### Defect formation energy and maximum shift of a host atom of hydrogen interstitials

This table gives calculated defect formation energy and maximum shift of a host atom for 21 hydrogen interstitials. The method is rev-vdW-DF2, and the calculations were done in VASP 6.6.1.

```
crystal     crystal structure                                                                      defect  defect formation energy (eV)  max. shift of a host atom (Å)
BN                       Fmm2  H interstitial, +0.75% biaxial strain in the (010) plane, cell of 25 atoms                          3.10                          0.331
Sc2Ge2Te5               P-3m1                                            H interstitial, cell of 37 atoms                          2.10                          0.120
MoS2                 P6_3/mmc                                            H interstitial, cell of 25 atoms                          1.61                          0.071
C                    P6_3/mmc                                            H interstitial, cell of 37 atoms                          1.55                          0.271
In4Se3S                  P3m1                                            H interstitial, cell of 33 atoms                          1.48                          0.465
GeSnO2                 P4/nmm  H interstitial, −0.75% biaxial strain in the (001) plane, cell of 33 atoms                          1.24                          0.419
ScGe2SbTe5               P3m1                                            H interstitial, cell of 37 atoms                          1.17                          0.124
W2TeSe3                  P3m1                                            H interstitial, cell of 25 atoms                          1.15                          0.082
MoSe2                P6_3/mmc                                            H interstitial, cell of 25 atoms                          1.08                          0.050
Mo4Se7S                    Pm                                            H interstitial, cell of 25 atoms                          1.08                          0.049
WMo3Te3Se5               P3m1                                            H interstitial, cell of 37 atoms                          0.79                          0.082
CrTe2                   P-3m1                                            H interstitial, cell of 28 atoms                          0.74                          0.134
SnS2                CdI2 type                                            H interstitial, cell of 28 atoms                          0.73                          0.204
Pt2Se3S                  P3m1                                            H interstitial, cell of 25 atoms                          0.66                          0.473
WMoTe4                  P-6m2                                            H interstitial, cell of 25 atoms                          0.58                          0.081
MoTe2                P6_3/mmc                                            H interstitial, cell of 25 atoms                          0.58                          0.083
Mo2Te3S                  P3m1                                            H interstitial, cell of 25 atoms                          0.44                          0.076
WMoO6                    Amm2                                            H interstitial, cell of 33 atoms                          0.43                          0.599
WMoTe2S2                P-6m2                                            H interstitial, cell of 25 atoms                          0.20                          0.044
FeRuCl6                 P-31m                                            H interstitial, cell of 25 atoms                          0.03                          0.335
NbWMo2S8                 Pmm2                                            H interstitial, cell of 25 atoms                         -0.17                          0.039
```

The defect formation energy ranges from -0.17 eV for the H interstitial in NbWMo2S8 to 3.10 eV for the H interstitial in BN. Knowing the maximum shift of a host atom of a crystal here says little about its defect formation energy.

These energies are for neutral defects. The pure elements serve as the source and sink of atoms.